### Crystals of the CsCl type that contain palladium and their mean nearest-neighbour distance and elastic constant C44

This table covers mean nearest-neighbour distance and elastic constant C44 for 8 crystals of the CsCl type that contain palladium. The numbers come from calculations. They were run in VASP 6.6.1 with LDA.

| crystal | mean nearest-neighbour distance (Å) | C44 (GPa) |
|---|---|---|
| FePd | 2.567 | 99 |
| CuPd | 2.541 | 109 |
| AlPd | 2.617 | 93 |
| MnPd | 2.600 | 102 |
| BePd | 2.405 | 92 |
| GaPd | 2.631 | 50 |
| CaPd | 2.961 | 33 |
| CdPd | 2.758 | 85 |

The elastic constant C44 tends to go against the mean nearest-neighbour distance. Crystals whose mean nearest-neighbour distance is larger mostly have an elastic constant C44 that is lower. An exception is MnPd compared with BePd. Its mean nearest-neighbour distance is larger: 2.600 Å versus 2.405 Å. Its elastic constant C44 is higher: 102 GPa versus 92 GPa. Among these crystals, CuPd has the highest elastic constant C44. CaPd has the lowest one. A similar mean nearest-neighbour distance does not mean a similar elastic constant C44. AlPd has 2.617 Å and GaPd has 2.631 Å. Yet their elastic constant C44 values are 93 GPa and 50 GPa.